## Distance to the site's neighbours and substitution energy of silicon-doped crystals

Here are distance to the site's neighbours and substitution energy for 14 silicon-doped crystals. Every value was calculated with PBEsol, using VASP.

| crystal | crystal structure | defect | mean distance to neighbours (Å) | substitution energy (eV) |
|---|---|---|---|---|
| MgAl3 | Cmmm | Si-doped, cell of 32 atoms | 2.89 | 0.190 |
| TiAl6Mo | P4/mmm | Si-doped, cell of 32 atoms | 2.75 | -0.180 |
| Al4CuPt | R-3m | Si-doped, cell of 24 atoms | 2.72 | 0.238 |
| GaInSbP | P3m1 | Si-doped, cell of 32 atoms | 2.49 | 1.045 |
| RuAs2 | Pnnm | Si-doped, cell of 24 atoms | 2.44 | 0.671 |
| Al2SbP | P-4m2 | Si-doped, cell of 32 atoms | 2.42 | 0.959 |
| GaAlAs2 | R3m | Si-doped, cell of 28 atoms | 2.40 | 1.378 |
| GaP | zinc blende | Si-doped, cell of 32 atoms | 2.36 | 1.676 |
| AlGa2InP4 | P-42m | Si-doped, cell of 32 atoms | 2.29 | 1.373 |
| Sc2AlN3 | P-3m1 | Si-doped, cell of 24 atoms | 2.02 | 1.312 |
| Al3InO6 | R3 | Si-doped, cell of 40 atoms | 1.84 | 2.898 |
| Al2InN3 | P3m1 | Si-doped, cell of 36 atoms | 1.81 | 1.399 |
| AlGaIn2O6 | P-6m2 | Si-doped, cell of 40 atoms | 1.77 | 1.902 |
| C | – | Si-doped, sheet, cell of 32 atoms | 1.76 | 2.679 |

Si-doped MgAl3 has the largest distance to the site's neighbours here (2.89 Å), and Si-doped C the smallest (1.76 Å). By and large, the substitution energy is lower for crystals whose distance to the site's neighbours is larger. Not every crystal follows the trend. For Si-doped GaAlAs2 the distance to the site's neighbours is 2.40 Å, larger than the 2.02 Å of Si-doped Sc2AlN3, and still its substitution energy (1.378 eV) is higher than that of Si-doped Sc2AlN3 (1.312 eV). Averaged over the 5 crystals that contain indium, the distance to the site's neighbours is 2.04 Å, compared with 2.42 Å for the rest. Similar distance to the site's neighbours doesn't guarantee similar substitution energy. For Si-doped Al3InO6 and Si-doped Al2InN3, the distance to the site's neighbours is 1.84 Å and 1.81 Å, while the substitution energy is 2.898 eV and 1.399 eV. All defects here are neutral, with energies given for atoms exchanged with the pure elements.